The calculations covered 13 crystals that contain phosphorus. They were done in the unnamed code with PBEsol. The table records the elastic constant C44, transverse speed of sound and mean nearest-neighbour distance for each.

| crystal | C44 (GPa) | transverse speed of sound (km/s) | mean nearest-neighbour distance (Å) |
|---|---|---|---|
| LuPt4P2 (P4_2/mnm) | 56 | 1.8 | 2.413 |
| InHgPSe (R3m) | 19 | 1.8 | 2.528 |
| Al2In4Sb5P (P3m1) | 19 | 2.1 | 2.668 |
| In3SbP2 (I-4m2) | 34 | 2.2 | 2.608 |
| In5AsP3N (R3m) | 26 | 2.3 | 2.436 |
| LaScP (I4/mmm) | 23 | 2.4 | 2.879 |
| MgCu4P2 (P4_2/mnm) | 53 | 2.8 | 2.339 |
| Ga7As6P (R3) | 40 | 2.9 | 2.417 |
| ScPO4 (I-4) | 20 | 2.9 | 1.606 |
| AlGa2In3P6 (P3m1) | 31 | 3.0 | 2.426 |
| TaNbP2 (P4/mmm) | 44 | 3.1 | 2.506 |
| Li4PH (I4_1/a) | 23 | 3.5 | 1.974 |
| YP (rock salt) | 45 | 3.7 | 2.802 |

Knowing the transverse speed of sound did not help to predict the elastic constant C44 here. The two were not clearly related. The mean elastic constant C44 was 26 GPa for the 5 crystals that contain indium. It was 38 GPa for all other crystals.